**Densities of states near the Fermi level for a set of crystals of space group I4/mmm**

The table below lists the densities of states near the Fermi level of 17 crystals of space group I4/mmm, calculated with LDA (VWN) in FLEUR MaX-R8.1. Before these calculations, the structures had been relaxed with another method, PBEsol. The mean atomic mass in the table is not a result of the calculations. It follows directly from the chemical formula.

```
crystal   mean atomic mass (u)  DOS within 0.2 eV of the Fermi level (states/eV per atom)
CoPt2Si6                 68.62                                                      0.168
CoPd2Si6                 48.92                                                      0.226
GaHg3                   167.87                                                      0.306
InHg3                   179.15                                                      0.310
AlHg3                   157.19                                                      0.330
InHg2                   172.00                                                      0.346
Al6Ni                    31.51                                                      0.371
Ti2NbN3                  38.44                                                      0.421
Al6Co                    31.55                                                      0.433
TlCu2Se2                 97.88                                                      0.450
ReGe2                   110.49                                                      0.519
Al3Mo2                   54.57                                                      0.557
Ti2Pd                    67.38                                                      0.631
MgPd3                    85.89                                                      0.687
Rb                       85.47                                                      0.904
La2Sb                   133.19                                                      1.361
Hf8Cr                   164.44                                                      1.486
```

The density of states near the Fermi level ranges from 0.168 states/eV per atom for CoPt2Si6 to 1.486 states/eV per atom for Hf8Cr. The mean atomic mass does not follow the density of states near the Fermi level in any clear way here. On average, the density of states near the Fermi level is 0.276 states/eV per atom for the 3 crystals that contain cobalt. For the remaining crystals it is 0.620 states/eV per atom. Moving one element down its group does not shift the density of states near the Fermi level in a single direction, as the series AlHg3 0.330 states/eV per atom, GaHg3 0.306 states/eV per atom, InHg3 0.310 states/eV per atom shows.